The table lists the effective electron mass and mean nearest-neighbour distance of 13 crystals of four elements, calculated with PBEsol in the unnamed code. The mean atomic mass is not a result of the calculations but follows from the formula.

| crystal | mean atomic mass (u) | electron mass (mₑ) | mean nearest-neighbour distance (Å) |
|---|---|---|---|
| ZnBe2Cd3Se6 (P1) | 75 | 0.12 | 2.3445 |
| AlGa2SbP2 (Imm2) | 58 | 0.16 | 2.4253 |
| AlGa4InN6 (Cm) | 42 | 0.16 | 1.9416 |
| ScZn3InO6 (R3m) | 41 | 0.22 | 1.9868 |
| Sr2SiGeO6 (Fm-3m) | 37 | 0.24 | 1.9885 |
| Sc3GaIn2N6 (P3m1) | 43 | 0.26 | 2.0682 |
| Sn2P2IBr (Cm) | 84 | 0.34 | 2.6630 |
| Sr2HfGeO6 (Fm-3m) | 52 | 0.37 | 2.0887 |
| LiBiTeO6 (Imma) | 49 | 0.37 | 2.0180 |
| ScAl2GaO6 (P-3m1) | 26 | 0.43 | 1.9019 |
| CsAg2BrCl2 (P2_1/m) | 83 | 0.45 | 2.7226 |
| Ba2TaAlO6 (Fm-3m) | 58 | 0.84 | 2.1378 |
| LiSn2BiO6 (R3) | 55 | 0.96 | 2.0929 |

ZnBe2Cd3Se6 shows the smallest effective electron mass, 0.12 mₑ, and LiSn2BiO6 the largest, 0.96 mₑ. Knowing the mean nearest-neighbour distance tells us little about the effective electron mass here.